### Computed maximum atomic spin moment and change in volume per atom for a set of point defects in crystals that contain platinum

The table lists the maximum atomic spin moment and change in volume per atom of 13 point defects in crystals that contain platinum, calculated with PBEsol in VASP.

| crystal | crystal structure | defect | max. spin moment of an atom (μB) | change in volume (%) |
|---|---|---|---|---|
| Co2NiPt | P3m1 | 11.1% Fe | 2.6 | -1.298 |
| Cs2PtBr6 | Fm-3m | V-doped, cell of 36 atoms | 1.1 | -0.680 |
| K2PtC2 | P-3m1 | Co-doped, cell of 30 atoms | 1.1 | -0.497 |
| Co3PtSi4 | R3 | 25% Ni | 0.3 | -0.385 |
| Fe6CoPt | P4/mmm | 8.33% Mn | 2.7 | 0.094 |
| Cs2PtF6 | Fm-3m | 4.17% O | 0.5 | 0.138 |
| Ti2VPt | Heusler | Zn-doped, cell of 32 atoms | 1.2 | 0.259 |
| FeNi3Pt2 | P4/mmm | 12.5% Ag | 2.7 | 0.305 |
| Fe6PdPt | P4/mmm | 8.33% Ru | 2.7 | 0.442 |
| Fe2Ni9Pt | P4/mmm | 5.56% Cu | 2.8 | 0.467 |
| Fe2Ni5Pt | Cmmm | 12.5% Ru | 3.0 | 0.858 |
| MnFe2Ni5Pt4 | P4mm | 20% Au | 3.4 | 4.390 |
| FeNi6Pt | P4/mmm | 16.7% Au | 2.8 | 7.782 |

The change in volume per atom tended to be larger where the maximum atomic spin moment was larger, with some exceptions. An exception was Co2NiPt with 11.1% Fe, whose maximum atomic spin moment of 2.6 μB exceeded the 0.5 μB of Cs2PtF6 with 4.17% O, while its change in volume per atom of -1.298 % was smaller than the 0.138 % of Cs2PtF6 with 4.17% O. The largest change in volume per atom in the set belonged to FeNi6Pt with 16.7% Au, at 7.782 %, while Co2NiPt with 11.1% Fe had the smallest change in volume per atom, at -1.298 %.